The table below gives the ionisation energy and minimum direct gap of 8 films that contain hydrogen, all calculated with r2SCAN in the unnamed plane-wave code.

| crystal | crystal structure | film | ionisation energy (eV) | minimum direct gap (eV) |
|---|---|---|---|---|
| CdHClO(11-20) | P6_3mc | 3.7 Å | 7.8 | 4.0 |
| MgH2(001) | rutile | 9.0 Å | 5.7 | 4.8 |
| BaH2(010) | Pnma | 8.2 Å | 4.0 | 3.3 |
| Sr10H2N5F3(001) | – | 13 Å, H at the surface | 2.6 | 1.5 |
| CaPbH4(100) | Pmn2_1 | 7.2 Å | 4.7 | 2.0 |
| RbGaSbH(11-20) | P3m1 | 10.9 Å | 4.2 | 1.9 |
| Li2HCl(10-10) | R-3m | 6.7 Å | 5.1 | 3.7 |
| LiH(110) | rock salt | 5.7 Å | 4.7 | 4.0 |

Of the crystals in the table, MgH2(001) has the largest minimum direct gap, 4.8 eV, and Sr10H2N5F3(001) the smallest minimum direct gap, 1.5 eV. In most cases, the crystal with the higher ionisation energy also has the larger minimum direct gap. Not every pair follows the tendency. Li2HCl(10-10) has a higher ionisation energy than LiH(110) (5.1 eV against 4.7 eV), yet its minimum direct gap of 3.7 eV is smaller than the 4.0 eV of LiH(110).